The table below lists the ionisation energy, band gap and electron affinity of 9 films with (001) faces, calculated with HSEsol in VASP 6.6.1. All calculations start from structures relaxed beforehand with PBE.

```
crystal	crystal structure	film	ionisation energy (eV)	band gap (eV)	electron affinity (eV)
SiGe(001)	Pnma	6.8 Å, H-capped	4.980	1.53	3.5
Sr3Mn2O5(001)	–	13 Å, Mn at the surface	6.185	1.97	4.2
SiO2(001)	P4_12_12	10.7 Å	9.393	5.35	4.0
BaMgAg2O4(001)	–	9 Å, Mg at the surface	6.316	1.89	4.4
ScN(001)	–	9 Å, Sc at the surface	4.115	1.01	3.1
SnTe(001)	rock salt	9.6 Å	4.509	0.61	3.9
HfO2(001)	rutile	4.8 Å	5.887	3.96	1.9
SiGeO4(001)	P2_1/c	9.4 Å	8.504	4.47	4.0
SnO2(001)	rutile	8.1 Å	7.775	1.93	5.8
```

The table shows a tendency for the band gap to be larger in crystals whose ionisation energy is higher. BaMgAg2O4(001) and HfO2(001) run against this tendency. BaMgAg2O4(001) has the higher ionisation energy of the two (6.316 eV and 5.887 eV), while its band gap is smaller (1.89 eV and 3.96 eV). Of the crystals in the table, 6 contain oxygen. Their mean ionisation energy is 7.343 eV, against 4.535 eV for the others.